## Table of change in volume per atom and distance to the site's neighbours for point defects in crystals that contain arsenic

This table summarises the change in volume per atom and distance to the site's neighbours of 10 point defects in crystals that contain arsenic. Each value comes from a PET-MAD-S 1.6 calculation run in UPET 0.3.1.

| crystal | crystal structure | defect | change in volume (%) | mean distance to neighbours (Å) |
|---|---|---|---|---|
| ScIrAs | P-62m | 11.1% S | 0.4 | 2.6670 |
| Al4SbAsP2 | Pmm2 | Si-doped, cell of 32 atoms | 0.2 | 2.4030 |
| AlGa3SbAs3 | Amm2 | Cd-doped, cell of 32 atoms | 1.0 | 2.6206 |
| Nb2AsP | Imm2 | 11.1% Se | 0.0 | 2.6204 |
| In3SbAs2 | Cm | Cd-doped, cell of 24 atoms | -0.5 | 2.6574 |
| Ga6AsN5 | P3m1 | 16.7% Sn | 9.3 | 2.3874 |
| AlAs | wurtzite | Sn-doped, cell of 36 atoms | 1.6 | 2.5913 |
| CdAs2 | I4_122 | 6.25% Bi | 2.0 | 2.8352 |
| In5As3P2 | Imm2 | Pb-doped, cell of 30 atoms | 1.1 | 2.6984 |
| GaCoCuAs | Pmn2_1 | Hg-doped, cell of 32 atoms | 1.6 | 2.7184 |

Within this set, knowing the distance to the site's neighbours of a crystal says little about its change in volume per atom.